Notes on minimum direct gaps in crystals that contain calcium

Table of minimum direct gaps, calculated with HSEsol in VASP, covering 15 crystals that contain calcium. All crystal structures had first been relaxed with r2SCAN. The mean atomic mass is not a calculated result but follows from the formula.

| crystal | mean atomic mass (u) | minimum direct gap (eV) |
|---|---|---|
| Ca3SiO (Pm-3m) | 32.86 | 0.4 |
| CaMgO2 (Pmmn) | 24.10 | 5.8 |
| Ca3SeO2 (P-3m1) | 38.53 | 2.5 |
| SrCaSn2Se6 (Imm2) | 83.89 | 0.4 |
| CaCN2 (R-3m) | 20.03 | 5.5 |
| CaTiO3 (Pnma) | 27.19 | 3.8 |
| CaCdBiF (P4/nmm) | 95.12 | 0.7 |
| Ca3BiN (Pm-3m) | 68.64 | 1.0 |
| CaCd2Sb2 (P-3m1) | 101.68 | 0.8 |
| CaAlSbS (R3m) | 55.22 | 2.2 |
| CaO (rock salt) | 28.04 | 5.7 |
| CaV2O6 (Fm-3m) | 26.44 | 0.8 |
| BaCaTi2O6 (Amm2) | 36.91 | 3.8 |
| Ca2OF2 (Cmmm) | 26.83 | 4.8 |
| CaMgBiF (P4/nmm) | 73.09 | 1.3 |

Most crystals with a higher mean atomic mass have a smaller minimum direct gap, but the trend is not strict. BaCaTi2O6 goes against this: its mean atomic mass is higher than that of CaV2O6 (36.91 u against 26.44 u), yet its minimum direct gap of 3.8 eV is larger than the 0.8 eV of CaV2O6.